This exercise uses calculated data for 13 point defects in crystals that contain oxygen. The table gives maximum atomic spin moment and maximum gap near the Fermi level, obtained with PBEsol in GPAW 26.7.0.

| crystal | crystal structure | defect | max. spin moment of an atom (μB) | max. gap near the Fermi level (eV) |
|---|---|---|---|---|
| FePO4 | P2_1/c | Co-doped, cell of 24 atoms | 3.96 | 0.314 |
| Mg3B2O6 | Pnnm | Cu-doped, cell of 44 atoms | 0.59 | 3.335 |
| LuYTa2O8 | C2 | 12.5% F | 0.40 | 3.366 |
| Al2SiO5 | Cmcm | Al vacancy, cell of 47 atoms | 0.37 | 4.991 |
| SnSiO4 | C222_1 | 6.25% P | 0.31 | 1.026 |
| Al2O3 | R-3c | 16.7% P | 0.29 | 1.243 |
| Ta2O5 | Pbam | Ta interstitial, cell of 29 atoms | 0.24 | 1.710 |
| BaSnO3 | cubic perovskite | Tl-doped, cell of 40 atoms | 0.23 | 0.516 |
| MgAl2O4 | Imma | Mg vacancy, cell of 27 atoms | 0.21 | 4.165 |
| Al4CdO7 | C2/c | 12.5% Hg | 0.18 | 2.200 |
| SrTiO3 | cubic perovskite | Sr vacancy, cell of 34 atoms | 0.07 | 1.869 |
| TiSiO4 | F-43m | In-doped, cell of 24 atoms | 0.07 | 3.781 |
| Ba2CuClO2 | R-3m | Cl vacancy, cell of 23 atoms | 0.01 | 1.086 |

The largest maximum gap near the Fermi level in the table belongs to the Al vacancy in Al2SiO5, at 4.991 eV. The smallest belongs to Co-doped FePO4, at 0.314 eV. Now we compare the maximum atomic spin moment with the maximum gap near the Fermi level. In this table, no clear relation between them can be seen.